For 18 crystals of space group P-6m2 we computed the formation energy, density and volume per atom at the rev-vdW-DF2 level in VASP 6.6.1. The results are given in the following table. Unlike the other columns, the mean atomic mass is simply worked out from the formula.

```
crystal    mean atomic mass (u)  formation energy (eV/atom)  density (g/cm³)  volume per atom (Å³)
MoBiI                     143.9                      0.2821             9.29                25.721
PtTeS                     118.2                     −0.0047             9.16                21.444
Mo3SnTe8                  118.9                     −0.1627             7.47                26.427
RuWP2Br2                   84.4                      0.1719             7.32                19.151
MoSnTe4                   120.8                     −0.0697             7.15                28.082
HgSnPN                     91.1                      1.2289             7.14                21.179
ReMoS4                     68.4                     −0.7085             6.44                17.625
In2SbF                     92.6                     −0.6834             6.12                25.109
BeAg2SiC2                  46.1                      0.5983             5.98                12.815
VNiBr2N2                   49.6                     −0.1756             5.04                16.343
VCrAs2Cl2                  53.9                     −0.4447             5.01                17.892
Ga2SbI                     97.0                     −0.1143             4.73                34.045
VMnBr2N2                   49.0                     −0.3477             4.72                17.206
CuAgSi4N6                  30.6                     −0.5757             4.68                10.877
Ti2WS6                     52.4                     −1.1848             4.58                19.007
KSn2AsBr2                  85.2                     −0.8688             4.58                30.902
GaB3P2N2                   24.0                      0.1093             2.90                13.754
Al2PBr                     41.2                     −0.2931             2.67                25.590
```

The volume per atom is largest for Ga2SbI (34.045 Å³) and smallest for CuAgSi4N6 (10.877 Å³). Crystals with a higher mean atomic mass tend to have a larger volume per atom as well, though not in every case. For ReMoS4 against Al2PBr it works the other way: the higher mean atomic mass belongs to ReMoS4 (68.4 u against 41.2 u), but the volume per atom of ReMoS4 is smaller (17.625 Å³ against 25.590 Å³). The mean atomic mass barely differs between RuWP2Br2 (84.4 u) and KSn2AsBr2 (85.2 u), yet the volume per atom is 19.151 Å³ for the first and 30.902 Å³ for the second. Among the 5 crystals that contain nitrogen, the mean volume per atom comes to 15.872 Å³. The other crystals reach a mean of 23.370 Å³.

Not every crystal here is known to be makeable. Calculations like these cannot show that, and some exist only on paper.